# Crystals that contain gallium and their maximum atomic spin moments

The calculations cover 17 crystals that contain gallium. They were run with PBEsol in FLEUR. The table collects the resulting maximum atomic spin moments. Before these calculations, all structures had been relaxed with PBE. Unlike the other columns, the mean atomic mass is not computed. It is taken from the formula.

```
crystal     structure  max. spin moment of an atom (μB)  mean atomic mass (u)
V3Ga            Pm-3n                              0.00                 55.64
GaNiPtRe        F-43m                              0.00                127.43
Mn3Ga           Pm-3n                              0.33                 58.63
Mn3Ga        P6_3/mmc                              1.17                 58.63
Mn2GaFeC       P4/mmm                              1.42                 49.49
Mn6GaGe        P4/mmm                              1.93                 59.00
GaFe3Bi          R-3m                              2.20                 89.25
V2GaAg4Si        R-3m                              2.20                 78.90
Mn6GaPbC2      P4/mmm                              2.25                 63.06
Mn6GaInC2      P4/mmm                              2.42                 53.82
Mn2Al4GaNi       Pmmm                              2.50                 43.28
GaFe2Co3       P4/mmm                              2.82                 59.70
NdGa             Cmcm                              3.38                106.98
La2GaFeO6         R-3                              3.90                 49.94
Mn2GaAg4Si       R-3m                              3.95                 79.90
SmGa2Pd2       I4/mmm                              5.61                100.53
EuAl2Ga2       I4/mmm                              6.72                 69.07
```

The maximum atomic spin moment does not follow the mean atomic mass in any clear way. Neither rises nor falls with the other.